Tabulated volume per atom and maximum atomic spin moment of crystals of two elements

The table below lists the volume per atom and maximum atomic spin moment of 9 crystals of two elements, calculated with r2SCAN in VASP 6.6.1.

```
crystal             volume per atom (Å³)  max. spin moment of an atom (μB)
GdZn (CsCl type)                   23.02                               7.0
MnO (R-3m)                         10.76                               4.4
CrF2 (P2_1/c)                      12.96                               3.8
MnIr (Cmmm)                        14.38                               3.8
MnFe3 (Cu3Au type)                 12.78                               3.6
FeW3 (R-3m)                        14.89                               2.8
CoPd3 (C2/c)                       14.30                               2.3
Co3Pt (Cu3Au type)                 12.20                               2.1
Ti3Se4 (C2/m)                      20.42                               1.2
```

The volume per atom and the maximum atomic spin moment show no clear relation in this table. Among these crystals, GdZn has the largest maximum atomic spin moment, at 7.0 μB, and Ti3Se4 the smallest, at 1.2 μB.